The following values are calculated, not measured: volume per atom, effective electron mass and minimum direct gap for 10 crystals of four elements, obtained with vdW-DF-cx in SIESTA. For clarity, the mean atomic mass is derived from the formula and is not a calculated result.

```
crystal      structure  volume per atom (Å³)  electron mass (mₑ)  minimum direct gap (eV)  mean atomic mass (u)
YSc6InN8          Cmmm                  11.9                0.25                     0.39                  36.6
MgIn2GeN4          I-4                  14.0                0.10                     0.81                  47.8
TaPb2SbO6         Pmm2                  16.1                0.45                     0.99                  81.3
MgZnSeS            R3m                  23.3                0.16                     2.01                  50.2
Mg2Cd3Te4Se        R3m                  32.7                0.11                     0.71                  97.5
AlGaIn2O6           Cm                  11.8                0.22                     1.78                  42.2
YScIn2N4           R3m                  12.9                0.35                     1.28                  52.4
Sc2HfGeO7           Cm                  13.5                1.57                     4.49                  41.2
GaIn3Se3S         P3m1                  27.5                0.07                     0.33                  85.4
Sc2AlGaO6           Cm                  11.1                0.47                     3.82                  28.3
```

At the upper end of the volume per atom values is Mg2Cd3Te4Se with 32.7 Å³. At the lower end is Sc2AlGaO6 with 11.1 Å³. On the whole, the volume per atom follows the mean atomic mass: where the mean atomic mass is higher, the volume per atom is usually larger too. One departure from the trend: YScIn2N4 has a higher mean atomic mass than MgIn2GeN4 (52.4 u versus 47.8 u), while its volume per atom is smaller (12.9 Å³ versus 14.0 Å³). The 3 crystals that contain selenium have a mean volume per atom of 27.8 Å³, against 13.0 Å³ for the others.